Computed maximum instantaneous d-shell moment, band gap and maximum lasting d-shell moment for a set of crystals of two elements

Listed below are the maximum instantaneous d-shell moment, band gap and maximum lasting d-shell moment of 10 crystals of two elements, as calculated using PBEsol+DMFT and the w2dynamics code. Prior to these calculations, the geometries were relaxed with r2SCAN+rVV10. DMFT describes the paramagnet at 600 K.

| crystal | structure | max. instantaneous moment of a d shell (μB) | band gap (eV) | max. lasting moment of a d shell (μB) |
|---|---|---|---|---|
| NiSe2 | CdI2 type | 1.1 | 0.00 | 0.07 |
| NiO2 | I4_1/amd | 1.3 | 0.00 | 0.07 |
| NiO2 | fluorite | 1.5 | 0.00 | 0.59 |
| VSe2 | P6_3/mmc | 1.9 | 0.00 | 0.60 |
| NiO | rock salt | 1.9 | 4.45 | 1.89 |
| VTe2 | CdI2 type | 2.2 | 0.00 | 1.13 |
| CoCl2 | CdI2 type | 2.9 | 4.54 | 2.88 |
| CoCl2 | R-3m | 2.9 | 3.98 | 2.88 |
| CoCl2 | fluorite | 2.9 | 4.67 | 2.91 |
| VTe2 | Pa-3 | 3.3 | 1.32 | 3.08 |

Those 3 crystals that contain chlorine show a mean band gap of 4.40 eV, whereas the others show 0.82 eV. The maximum lasting d-shell moment tends to be larger where the band gap is larger, although the trend is not strict. One departure from the trend involves CoCl2 (CdI2 type) and VTe2 (Pa-3): CoCl2 (CdI2 type) has the larger band gap of the two (4.54 eV versus 1.32 eV) but the smaller maximum lasting d-shell moment (2.88 μB versus 3.08 μB).